**Calculated band gap and volume per atom of crystals that contain oxygen**

The values below are calculated with r2SCAN in VASP 6.6.1 and cover the band gap and volume per atom of 8 crystals that contain oxygen.

<table>
<tr><th>crystal</th><th>structure</th><th>band gap (eV)</th><th>volume per atom (Å³)</th></tr>
<tr><td>RbLiTa2O6</td><td>P4/mmm</td><td>2.610</td><td>12.7</td></tr>
<tr><td>La4Zr2SiO12</td><td>R-3</td><td>4.665</td><td>12.7</td></tr>
<tr><td>LiVPO5</td><td>Aem2</td><td>1.327</td><td>10.8</td></tr>
<tr><td>La3Y3Ta2O14</td><td>C2</td><td>4.112</td><td>14.3</td></tr>
<tr><td>Hf2NbWO8</td><td>Pm</td><td>0.000</td><td>12.0</td></tr>
<tr><td>LuScO3</td><td>P3m1</td><td>4.173</td><td>11.7</td></tr>
<tr><td>GaCuSeO</td><td>P3m1</td><td>0.000</td><td>17.0</td></tr>
<tr><td>BaSrZrHfO6</td><td>F-43m</td><td>3.991</td><td>14.4</td></tr>
</table>

GaCuSeO has the largest volume per atom in the table (17.0 Å³), and LiVPO5 has the smallest volume per atom (10.8 Å³). We find no clear connection between the band gap and the volume per atom of these crystals.